# Films with (001) faces: calculated work function and net spin moment per atom

Below are work function and net spin moment per atom for 19 films with (001) faces. All numbers come from PBEsol calculations run in Quantum ESPRESSO.

| crystal | crystal structure | film | work function (eV) | net moment per atom (μB) |
|---|---|---|---|---|
| VO2(001) | P4_2/mnm | 7.0 Å | 4.8 | 0.2 |
| Fe4Co(001) | I4/mmm | 21.1 Å | 4.0 | 2.4 |
| FeCo2(001) | I4/mmm | 21.3 Å | 4.7 | 1.9 |
| TiAu2(001) | I4/mmm | 4.2 Å | 5.1 | 0.1 |
| CoIr(001) | C2/m | 4.3 Å | 5.4 | 1.3 |
| HfTiZn(001) | – | 11 Å, Hf at the surface | 4.3 | 0.1 |
| CrO2(001) | – | 7 Å, O at the surface | 5.9 | 0.7 |
| CrF2(001) | P2_1/c | 7.1 Å | 4.5 | 1.3 |
| Mn3Co2O5(001) | – | 11 Å, Co at the surface | 3.9 | 1.8 |
| HfTa2V2Si4(001) | – | 13 Å, V at the surface | 5.1 | 0.2 |
| AlIn2Fe4(001) | – | 10 Å, In at the surface | 4.0 | 1.2 |
| Nb2Ru3O10(001) | – | 8 Å, Nb at the surface | 5.2 | 0.1 |
| Cr5Se4O6(001) | – | 7 Å, Se at the surface | 4.7 | 0.7 |
| MoO2(001) | P4_2/mnm | 4.7 Å | 3.2 | 0.0 |
| MnTe2(001) | Pa-3 | 6.3 Å | 4.5 | 1.0 |
| MnB(001) | Pnma | 6.1 Å | 4.9 | 0.8 |
| Al2Fe5B3(001) | – | 7 Å, Al at the surface | 4.0 | 0.6 |
| Fe2Co(001) | Fmmm | 5.9 Å | 4.9 | 2.4 |
| Ti4CuSi3(001) | – | 10 Å, Cu at the surface | 3.9 | 0.2 |

Mean net spin moment per atom: 2.0 μB for the 5 crystals that contain cobalt, 0.5 μB for all others. Here the net spin moment per atom gives no useful hint about the work function.